Crystals that contain oxygen: volume per atom, Young's modulus, Debye temperature and bulk modulus

Here we compare 11 crystals that contain oxygen. For each, the table gives the volume per atom, Young's modulus, Debye temperature and bulk modulus. These were calculated with PET-OMAD-S, using UPET.

```
crystal    structure  volume per atom (Å³)  Young's modulus (GPa)  elastic Debye temperature (K)  bulk modulus (GPa)
WMoO6         P4/mmm                 13.71                 305.82                         635.98              226.31
SnO2        I4_1/amd                 13.72                 122.01                         379.84              151.12
RbBrO3           R3m                 17.76                  30.39                         222.00               19.19
SrCaW2O8         I-4                 13.61                  82.81                         310.96               75.16
Sc3InO         Pm-3m                 16.93                 150.72                         437.80              100.42
Li3BiO4       Pmn2_1                 11.93                  72.13                         339.62               58.21
ZrGeO4        I4_1/a                 10.39                 236.18                         586.72              217.73
HfWO4            P-1                 10.79                 263.98                         456.58              240.56
MgCdGe2O6     Pmn2_1                  9.84                 266.13                         625.41              199.36
ZrSnO4        P2_1/c                 11.37                 241.69                         549.84              219.68
MgSnO3           R-3                 11.34                 195.11                         544.92              148.31
```

The bulk modulus is highest for HfWO4 (240.56 GPa). It is lowest for RbBrO3 (19.19 GPa). Crystals with a higher Young's modulus mostly have a higher bulk modulus as well. This is a tendency, not a strict rule. MgCdGe2O6 and ZrSnO4 do not fit the tendency. MgCdGe2O6 has a higher Young's modulus (266.13 GPa, against 241.69 GPa for ZrSnO4). Its bulk modulus is lower all the same (199.36 GPa, against 219.68 GPa).